The table lists the mean nearest-neighbour distance, surface energy and density of states near the Fermi level of 12 films with (010) faces. All values were calculated with PBEsol in GPAW.

```
crystal,crystal structure,film,mean nearest-neighbour distance (Å),surface energy (J/m²),DOS within 0.2 eV of the Fermi level (states/eV per atom)
WMo2C3(010),Cm,5.8 Å,2.08,3.880,0.525
NbAl6W(010),C2/m,3.9 Å,2.61,2.097,0.929
Ti2Si3Ge(010),P2/c,8.3 Å,2.53,1.701,0.563
AlCuAg2(010),Cm,8.9 Å,2.54,1.415,0.336
Ca2In(010),Pnma,10.6 Å,3.28,0.728,0.924
Ta2VC3(010),Immm,4.4 Å,2.09,1.866,0.420
Ca2GaSn(010),Amm2,4.5 Å,2.83,0.837,0.653
CdCuGe(010),Ima2,9.5 Å,2.53,1.020,0.395
TiTaAl2C4(010),C2/m,6.2 Å,2.07,2.822,0.194
Ca2Cu(010),Pnma,6.2 Å,2.77,0.704,0.657
Ce2ZnCu3(010),Cm,4.4 Å,2.48,1.410,2.588
MoP2(010),Cmc2_1,16.7 Å,2.27,1.584,0.240
```

Of all crystals listed, Ca2In(010) has the largest mean nearest-neighbour distance (3.28 Å). TiTaAl2C4(010) has the smallest mean nearest-neighbour distance (2.07 Å). There is an inverse tendency between surface energy and mean nearest-neighbour distance. Crystals with a higher surface energy mostly show a smaller mean nearest-neighbour distance. NbAl6W(010) and Ce2ZnCu3(010) run against this trend. NbAl6W(010) has the higher surface energy (2.097 J/m² against 1.410 J/m²). Yet its mean nearest-neighbour distance is larger, at 2.61 Å against 2.48 Å.